Volume per atom and density of crystals that contain lanthanum

Ran 10 crystals that contain lanthanum in VASP 6.6.1 with r2SCAN. The table lists the resulting volume per atom and density. Mean atomic mass here is a formula value, not an output of the runs.

```
crystal       structure  volume per atom (Å³)  density (g/cm³)  mean atomic mass (u)
La2Cd3Pt3          Amm2                22.940            10.86                 150.0
NaLaZr2O6          Amm2                14.072             5.20                  44.0
La2PN            P4/nmm                24.210             5.54                  80.7
LaTiTeO2         P4/mmm                18.698             6.15                  69.3
RbLaV2O6          Fm-3m                11.477             6.11                  42.2
Li2La2Si3O10     I4/mmm                10.345             5.06                  31.5
LaInN2           P4/mmm                16.013             7.30                  70.4
LaScAl4           F-43m                20.352             3.97                  48.6
LaSe          rock salt                28.408             6.37                 108.9
LaLuBiSb            R3m                32.405             8.26                 161.2
```

Trend: higher mean atomic mass, higher density. It holds for most rows, not all. La2PN is an exception with respect to LaTiTeO2. Its mean atomic mass is higher (80.7 u against 69.3 u), but its density is lower (5.54 g/cm³ against 6.15 g/cm³). Density of La2PN is lower than that of LaTiTeO2. This is despite its heavier atoms. The reason is the volume per atom: 24.210 Å³ for La2PN, 18.698 Å³ for LaTiTeO2. Density is mean atomic mass divided by that volume. For density, La2Cd3Pt3 is at the top with 10.86 g/cm³ and LaScAl4 at the bottom with 3.97 g/cm³.